# Calculated effective electron mass and band gap for crystals that contain oxygen

For this exercise we calculated the effective electron mass and band gap of 9 crystals that contain oxygen with LDA+U, using Quantum ESPRESSO, and collected the results in the table. Each crystal structure was first relaxed with r2SCAN, and the calculations started from these geometries. Mind that the mean atomic mass was not calculated in the same sense as the other columns: it is fixed by the chemical formula.

```
crystal    structure  mean atomic mass (u)  electron mass (mₑ)  band gap (eV)
BaTi2SnO6       Amm2                  44.8                0.98           2.05
HfO2        P4_2/nmc                  70.2                0.86           4.60
TiO2        P4_2/nmc                  26.6                0.84           2.89
ZrO2        P4_2/nmc                  41.1                0.77           3.96
SrCaHf2O6      Fm-3m                  58.1                0.49           3.65
MgHf2O5         Cmcm                  57.7                0.48           4.78
MnSiO3           R-3                  26.2                0.40           3.91
HfTiPb2O6      Fm-3m                  73.7                0.26           2.46
SnO2        P4_2/nmc                  50.2                0.15           1.03
```

No crystal in the table exceeds BaTi2SnO6 in effective electron mass (0.98 mₑ), and none falls below SnO2 (0.15 mₑ). Sorting the crystals by band gap does not bring any order into the effective electron mass. Do not expect a monotonic trend everywhere: in TiO2 0.84 mₑ, ZrO2 0.77 mₑ, HfO2 0.86 mₑ, the effective electron mass changes direction along the group. ZrO2 (3.96 eV) and MnSiO3 (3.91 eV) are close in band gap, yet they stand well apart in effective electron mass, at 0.77 mₑ and 0.40 mₑ.